Band gap, ionisation energy and electron affinity for a set of films with (110) faces

This section collects band gap, ionisation energy and electron affinity for 7 films with (110) faces. The values are results of SCAN calculations carried out with VASP 6.6.1. Before these calculations, all structures were relaxed with r2SCAN.

```
crystal,crystal structure,film,band gap (eV),ionisation energy (eV),electron affinity (eV)
BaSe(110),rock salt,9.3 Å,2.3,4.1,1.78
AlP(110),zinc blende,13.5 Å,1.4,6.0,4.55
HgSe(110),zinc blende,17.4 Å,0.2,5.4,5.22
SiC(110),zinc blende,"9.2 Å, H-capped",2.4,5.3,2.87
ZnSnAs2(110),I-42d,4.1 Å,1.0,5.3,4.27
AlSb(110),zinc blende,11.0 Å,0.7,5.1,4.31
ZrCoBi(110),half-Heusler,8.8 Å,0.3,4.2,3.85
```

There is a general tendency for the ionisation energy to be higher in crystals whose electron affinity is larger. Against this trend, AlSb(110) has a larger electron affinity than SiC(110) (4.31 eV versus 2.87 eV), and still the ionisation energy of AlSb(110) is lower: 5.1 eV against 5.3 eV. The ionisation energy ranges from 4.1 eV for BaSe(110) to 6.0 eV for AlP(110).